# Crystals of space group Cmcm: computed minimum optical phonon frequency, volume per atom and density of states near the Fermi level

We calculate the minimum optical phonon frequency, volume per atom and density of states near the Fermi level of 13 crystals of space group Cmcm with r2SCAN, using the unnamed plane-wave code, and collect the results in the table below.

| crystal | min. optical phonon at Γ (cm⁻¹) | volume per atom (Å³) | DOS within 0.2 eV of the Fermi level (states/eV per atom) |
|---|---|---|---|
| TaB | 167.48 | 11.23 | 0.20 |
| NbB | 222.01 | 11.42 | 0.23 |
| NiB | 204.45 | 7.90 | 0.27 |
| VB | 286.72 | 8.97 | 0.28 |
| Au2SiP2 | -106.40 | 19.66 | 0.31 |
| Au2PbP2 | 15.85 | 21.18 | 0.32 |
| MoSi2 | 149.36 | 13.55 | 0.35 |
| MoB | 203.08 | 10.30 | 0.42 |
| VSi2 | 162.67 | 12.89 | 0.45 |
| ZrGa2 | 71.79 | 18.32 | 0.54 |
| CrB | 288.75 | 8.21 | 0.60 |
| ZrCu2 | 65.53 | 15.48 | 0.90 |
| ThAl | 83.60 | 26.89 | 0.94 |

The volume per atom and the minimum optical phonon frequency tend to run in opposite directions: where the volume per atom is larger, the minimum optical phonon frequency is usually lower. A case that does not fit is the comparison of NbB (volume per atom 11.42 Å³, minimum optical phonon frequency 222.01 cm⁻¹) with MoB (volume per atom 10.30 Å³, minimum optical phonon frequency 203.08 cm⁻¹), where the larger volume per atom is accompanied by a higher minimum optical phonon frequency. VB and NiB contradict the tendency too. The volume per atom is 8.97 Å³ for VB and 7.90 Å³ for NiB, so VB has the larger volume per atom, yet the minimum optical phonon frequency of VB, at 286.72 cm⁻¹, is higher than the value of 204.45 cm⁻¹ for NiB. Averaging over the 6 crystals that contain boron, we obtain a minimum optical phonon frequency of 228.75 cm⁻¹. The remaining crystals average 63.20 cm⁻¹. Along the series VB 286.72 cm⁻¹, NbB 222.01 cm⁻¹, TaB 167.48 cm⁻¹, where only one element moves down its group, the minimum optical phonon frequency falls at each step. The largest value of the minimum optical phonon frequency belongs to CrB (288.75 cm⁻¹) and the smallest to Au2SiP2 (-106.40 cm⁻¹). We list imaginary phonon frequencies as negative numbers. Any negative entry therefore means that the structure is unstable in the given form.